## Crystals with the Heusler structure, calculated lattice parameter a, elastic constant C12 and elastic constant C44

Below are calculated values of the lattice parameter a, elastic constant C12 and elastic constant C44 for 13 crystals with the Heusler structure. The method throughout was PBEsol, run in the unnamed code.

```
crystal  a (Å)  C12 (GPa)  C44 (GPa)
Al2RhOs   5.96     147.99      135.6
Al2CoAu   6.01     161.09       79.0
InNi2Ag   6.08     155.04       94.5
Ti2PtMo   6.21     129.12       80.7
Ni2AgGe   5.88     172.26       15.6
AlRu2Mo   6.05     218.15      118.8
Al2CoAg   6.00     134.98       81.0
LiNi2Sn   5.92     122.89       79.3
AlNi2Mo   5.84     209.13      109.1
AgRu2W    6.17     266.68      147.4
Al2CoCu   5.77     141.18      120.7
PaInRu2   6.60     174.91       26.5
AuPd2Sn   6.41     166.17       62.7
```

As far as this table goes, knowing the lattice parameter a of a crystal tells one little about its elastic constant C44. In the series Al2CoCu 120.7 GPa, Al2CoAg 81.0 GPa, Al2CoAu 79.0 GPa, only one element is swapped for the next one down its group, and the elastic constant C44 decreases at every step. The 6 crystals that contain aluminium have a mean elastic constant C44 of 107.4 GPa, against 72.4 GPa for the others.